Electronic permittivity, density and static permittivity for crystals that contain sulfur

Each of the 7 crystals that contain sulfur below appears with its electronic permittivity, density and static permittivity, computed with r2SCAN+D3(BJ)-ATM in the unnamed code.

| crystal | structure | electronic relative permittivity | density (g/cm³) | static relative permittivity |
|---|---|---|---|---|
| GeS2 | P4_2/nmc | 5.534 | 3.4 | 8.38 |
| AlAgS2 | I-42d | 5.287 | 3.9 | 7.52 |
| VCu3S4 | P-43m | 6.976 | 4.0 | 7.34 |
| NbCu3S4 | P-43m | 6.267 | 4.2 | 6.57 |
| AgGaS2 | I-42d | 6.251 | 4.7 | 8.90 |
| NbCu3Se2S2 | Cmm2 | 6.729 | 5.0 | 7.02 |
| HfS2 | P2_1/c | 9.567 | 6.7 | 20.06 |

On the whole, the density follows the electronic permittivity, with a higher electronic permittivity usually accompanied by a higher density. Compared with AgGaS2, VCu3S4 has the higher electronic permittivity (6.976 against 6.251), but its density, 4.0 g/cm³, is lower than the 4.7 g/cm³ of AgGaS2. The density ranges from 3.4 g/cm³ for GeS2 to 6.7 g/cm³ for HfS2.